Calculated values of electron affinity and energy above the bulk for sheets that contain bromine

The following table contains the calculated electron affinity and energy above the bulk for 9 sheets that contain bromine. All values were obtained with PBE+D3(BJ) in the unnamed code.

| crystal | form | electron affinity (eV) | energy above the bulk (J/m²) |
|---|---|---|---|
| AlBr3 | 2 layers | 3.13 | 0.21 |
| CaHBr | single layer | 2.62 | 0.32 |
| CaCdBr4 | single layer | 3.99 | 0.19 |
| Nb2SeS3Br4 | 3 layers | 4.24 | 0.30 |
| AuBr | 2 layers | 3.61 | 0.31 |
| HfBrN | single layer | 3.96 | 0.25 |
| IrBr3 | single layer | 3.92 | 0.26 |
| CrBr2 | single layer | 4.30 | 0.25 |
| NaLiNb2Br12 | single layer | 5.20 | 0.27 |

Within this table, the electron affinity could not be predicted from the energy above the bulk.